### Calculated net spin moments per atom for crystals of space group P3m1

For 10 crystals of space group P3m1 we calculated the net spin moments per atom with HSE06 in the unnamed code, and the results are gathered in the table below. The crystal structures used here had been relaxed beforehand with PBE+D3(BJ). The mean atomic mass is not a result of the calculations but follows directly from the chemical formula.

\begin{tabular}{lrr}
\hline
crystal & mean atomic mass (u) & net moment per atom (μB) \\
\hline
V2Te2SeS & 78.0 & 0.335 \\
V2TeSeS2 & 62.1 & 0.353 \\
VMoTe2S2 & 77.7 & 0.167 \\
VWSe2S2 & 76.1 & 0.166 \\
ReMo3Se3S5 & 72.6 & 0.063 \\
VPtSe3S & 85.8 & 0.179 \\
V2Se3S & 61.8 & 0.334 \\
VInSe2S2 & 64.6 & 0.110 \\
ReW3Se2S6 & 90.7 & 0.074 \\
NaTiWO4 & 45.5 & 0.116 \\
\hline
\end{tabular}

Looking at the net spin moment per atom, the values span from 0.063 μB for ReMo3Se3S5 to 0.353 μB for V2TeSeS2. We could not find any clear connection between the mean atomic mass and the net spin moment per atom in these crystals. A similar mean atomic mass does not guarantee a similar net spin moment per atom, as V2Te2SeS and VMoTe2S2 show. Their mean atomic mass values are 78.0 u and 77.7 u, but their net spin moment per atom values are 0.335 μB and 0.167 μB.